For 9 crystals of space group P4/nmm, I ran PET-OMat-S calculations in UPET 0.3.1 and collected the elastic constant C12 and Debye temperature in the table below. The mean atomic mass follows from the formula alone and was not computed.

```
crystal     C12 (GPa)  mean atomic mass (u)  elastic Debye temperature (K)
KMgSb            7.61                 61.72                         217.80
ZrNiGe2         71.82                 73.79                         375.76
Ti2NiCu        121.35                 54.49                         431.65
ZrInCuBi        66.52                119.64                         209.26
NaTiAs          33.40                 48.59                         276.41
SmBiTe          52.61                162.31                         187.34
Ag2AuPdSn2      79.75                126.09                         146.73
LaHS            56.33                 57.33                         360.65
CoRu            57.55                 80.00                         494.99
```

There is no clear trend between the Debye temperature and the elastic constant C12 here.